Calculated data: volume per atom and minimum direct gap of 9 crystals that contain nitrogen. Method: PBE. Program: VASP 6.6.1. The mean atomic mass is not a calculated result. It follows from the formula.

| crystal | volume per atom (Å³) | mean atomic mass (u) | minimum direct gap (eV) |
|---|---|---|---|
| Sc2AlGa3N6 (Cm) | 10.7 | 34.18 | 1.90 |
| Sc2Al5BN8 (P3m1) | 11.1 | 21.73 | 2.71 |
| ScAl3N4 (Pmm2) | 11.6 | 22.74 | 2.93 |
| YAlN2 (I4_1/amd) | 12.0 | 35.98 | 1.16 |
| NaFeN (P6_3mc) | 12.9 | 30.95 | 0.65 |
| Y5Al2N7 (R-3m) | 13.0 | 42.61 | 0.76 |
| Sc4AlGa3N8 (P-4) | 13.0 | 33.00 | 2.67 |
| La2HfN2O2 (P-6m2) | 16.3 | 73.76 | 1.49 |
| YN (zinc blende) | 18.4 | 51.46 | 2.21 |

The volume per atom follows the mean atomic mass in most cases. A higher mean atomic mass tends to mean a larger volume per atom. Compare Sc2AlGa3N6 with ScAl3N4. Sc2AlGa3N6 has the higher mean atomic mass (34.18 u against 22.74 u), but its volume per atom is smaller (10.7 Å³ against 11.6 Å³). The 6 crystals that contain aluminium have a mean volume per atom of 11.9 Å³. The others have a mean volume per atom of 15.9 Å³.

PBE usually gives volumes slightly larger than measured. Densities are then slightly too low.